Table of density, mean nearest-neighbour distance and maximum atomic spin moment for crystals that contain hafnium

Each row holds one of 9 crystals that contain hafnium. The columns give density, mean nearest-neighbour distance and maximum atomic spin moment. The values come from calculations with PBEsol in the unnamed plane-wave code.

```
crystal,structure,density (g/cm³),mean nearest-neighbour distance (Å),max. spin moment of an atom (μB)
HfFePd6,P4/mmm,12.25,2.7258,3.399
HfCoF6,Fm-3m,4.54,1.9992,2.563
Hf2NbVO8,I-4,8.22,1.9419,1.365
ZrHfNbVO8,I-4,7.04,1.9394,1.317
HfTi3Mn4,Fmmm,8.35,2.5704,0.943
HfVS4,P2_1/c,5.32,2.3513,0.936
Hf2VO6,P-3m1,9.28,2.0908,0.878
Hf2TiTaO8,Pmm2,9.41,2.0112,0.467
HfTi2TaO8,Cmm2,7.16,1.9772,0.350
```

Across this table, knowing the mean nearest-neighbour distance of a crystal says little about its maximum atomic spin moment. The mean maximum atomic spin moment is 0.587 μB for crystals that contain titanium. There are 3 of them. The remaining crystals average 1.743 μB.